### Computed values of formation energy and mean nearest-neighbour distance for crystals of space group C2/m

Calculations with r2SCAN in VASP were carried out for 11 crystals of space group C2/m. The table gives the resulting formation energy and mean nearest-neighbour distance. The column for mean atomic mass requires no calculation of the kind described above. It is determined by the formula.

| crystal | mean atomic mass (u) | formation energy (eV/atom) | mean nearest-neighbour distance (Å) |
|---|---|---|---|
| ZnCdPb10Te12 | 157.5 | −0.4526 | 3.108 |
| BiSbTe3 | 142.7 | −0.0166 | 2.934 |
| MgCd5Te6 | 112.7 | −0.4863 | 2.930 |
| Cd6Te2Se3S | 99.9 | −0.5459 | 2.799 |
| Hf2W3Si10 | 79.3 | −0.2642 | 2.617 |
| ZrTaC2 | 74.0 | −0.9222 | 2.248 |
| TiW2SnS8 | 65.9 | −0.7639 | 2.427 |
| Al6CuRu2 | 47.5 | −0.5324 | 2.574 |
| LaSc4InN6 | 43.1 | −1.6240 | 2.213 |
| Sc5Al2P7 | 35.4 | −1.2531 | 2.564 |
| Mg2ZnO3 | 27.0 | −2.5497 | 2.101 |

On the whole, the mean nearest-neighbour distance is larger where the mean atomic mass is higher, though the tendency is not strict. The tendency does not hold for ZrTaC2 and Al6CuRu2. Although the mean atomic mass of ZrTaC2 is higher (74.0 u, compared with 47.5 u), its mean nearest-neighbour distance of 2.248 Å is smaller than the 2.574 Å of Al6CuRu2. The largest mean nearest-neighbour distance in the table belongs to ZnCdPb10Te12, at 3.108 Å. The smallest belongs to Mg2ZnO3, at 2.101 Å.